**Computed densities of states near the Fermi level across crystals of space group P-62m**

Calculations with WC in FLEUR give the densities of states near the Fermi level shown here. The set holds 16 crystals of space group P-62m. Structure relaxation was done separately, with r2SCAN. Unlike the other values, the mean atomic mass is not computed. It is read off the formula.

| crystal | DOS within 0.2 eV of the Fermi level (states/eV per atom) | mean atomic mass (u) |
|---|---|---|
| Sc3Al3Ga2Pt | 0.267 | 61.15 |
| GaAg2 | 0.282 | 95.15 |
| Cu2Ge | 0.300 | 66.57 |
| Sc3Al3Ga2Ni | 0.308 | 45.99 |
| HfGaNi | 0.324 | 102.30 |
| Hf3Cu4Ge2 | 0.324 | 103.88 |
| Ni2Ge | 0.333 | 63.34 |
| Sc3Al3Ga2Ir | 0.368 | 60.83 |
| Hf3Cu4As2 | 0.378 | 104.39 |
| ZrGaNi | 0.412 | 73.21 |
| GaPd2 | 0.466 | 94.19 |
| GaPt2 | 0.481 | 153.29 |
| Hf3Ga2Cu4 | 0.503 | 103.23 |
| Sc3Al3Ga2Ru | 0.540 | 50.70 |
| TiGaNi | 0.620 | 58.76 |
| ZrTiGe | 0.655 | 70.57 |

Density of states near the Fermi level spans from 0.267 states/eV per atom for Sc3Al3Ga2Pt to 0.655 states/eV per atom for ZrTiGe. So ZrTiGe has the highest density of states near the Fermi level and Sc3Al3Ga2Pt the lowest density of states near the Fermi level. In this table, mean atomic mass and density of states near the Fermi level show no clear relation. Compare GaAg2 with GaPd2. Their mean atomic mass values, 95.15 u and 94.19 u, nearly match. Their density of states near the Fermi level values, 0.282 states/eV per atom and 0.466 states/eV per atom, clearly do not. Consider the series TiGaNi 0.620 states/eV per atom, ZrGaNi 0.412 states/eV per atom, HfGaNi 0.324 states/eV per atom. One element moves down a group, and the density of states near the Fermi level decreases each time.